Table of effective hole mass, formation energy and mean nearest-neighbour distance for crystals that contain magnesium

The table lists 8 crystals that contain magnesium. For each, it gives the effective hole mass, formation energy and mean nearest-neighbour distance. All values were calculated with PBE in Quantum ESPRESSO.

| crystal | hole mass (mₑ) | formation energy (eV/atom) | mean nearest-neighbour distance (Å) |
|---|---|---|---|
| MgCu2O4 (I4_1/a) | 2.924 | -1.098 | 1.896 |
| Ba3MgS4 (Pm-3m) | 0.485 | -1.737 | 3.126 |
| MgSnO3 (R-3) | 1.940 | -2.059 | 2.064 |
| Sr2CaMgF8 (I4/mmm) | 2.321 | -3.732 | 2.330 |
| Mg2SiSnN4 (I-4) | 1.092 | -0.716 | 1.898 |
| Ba2MgF6 (P-3m1) | 7.055 | -3.648 | 2.369 |
| Mg2ZnCdO4 (R3m) | 1.162 | -1.876 | 2.175 |
| MgZn3O4 (Pm) | 0.635 | -1.720 | 1.993 |

- Mg2SiSnN4 has the highest formation energy in the table, at -0.716 eV/atom. Sr2CaMgF8 has the lowest, at -3.732 eV/atom.
- Compare the mean nearest-neighbour distance with the formation energy. Crystals with a larger mean nearest-neighbour distance mostly have a lower formation energy. This is a tendency, not a rule.
- An exception is Ba3MgS4 compared with MgSnO3. Its mean nearest-neighbour distance is larger: 3.126 Å versus 2.064 Å. Its formation energy is higher: -1.737 eV/atom versus -2.059 eV/atom.